We start from a table of 16 crystals that contain indium. For each one it gives the Young's modulus, Poisson's ratio and Debye temperature, as calculated with r2SCAN in the unnamed plane-wave code.

```
crystal	structure	Young's modulus (GPa)	Poisson's ratio	elastic Debye temperature (K)
ScAl2InN4	Pmmm	379	0.2211	810.07
Sc3In2N5	I4/mmm	326	0.2291	675.82
Al4GaInN6	Cm	276	0.2626	719.22
AlGaIn2O6	Pm	230	0.3102	557.21
Ga3InP4	P3m1	122	0.2481	399.37
InCuO2	R-3m	109	0.3709	349.86
In2AsN	P-4m2	89	0.3291	279.53
Al2In2Sb3As	Amm2	72	0.2704	254.92
InCuSeS	Pm	67	0.3340	257.36
LaIn	CsCl type	58	0.3111	191.33
AlInBi2	Amm2	58	0.2682	181.48
GaInSe3	P6_3/mmc	57	0.3514	222.92
ScInTe2	R-3m	56	0.2264	212.67
InAuTe2	I-42d	44	0.3504	157.69
Li2In4Bi2SeS3	C2	41	0.3086	189.52
In2AgBiSe2	I-4m2	38	0.3570	159.45
```

Looking down the Young's modulus column, the largest value belongs to ScAl2InN4 (379 GPa) and the smallest to In2AgBiSe2 (38 GPa). If we order the crystals by Debye temperature, the Young's modulus mostly increases along the list as well.

A case that runs against it is ScInTe2, whose Debye temperature of 212.67 K exceeds the 181.48 K of AlInBi2, while its Young's modulus of 56 GPa is lower than the value for AlInBi2, 58 GPa. A mean Young's modulus of 268 GPa is found for the 4 crystals that contain nitrogen, and one of 79 GPa for the rest.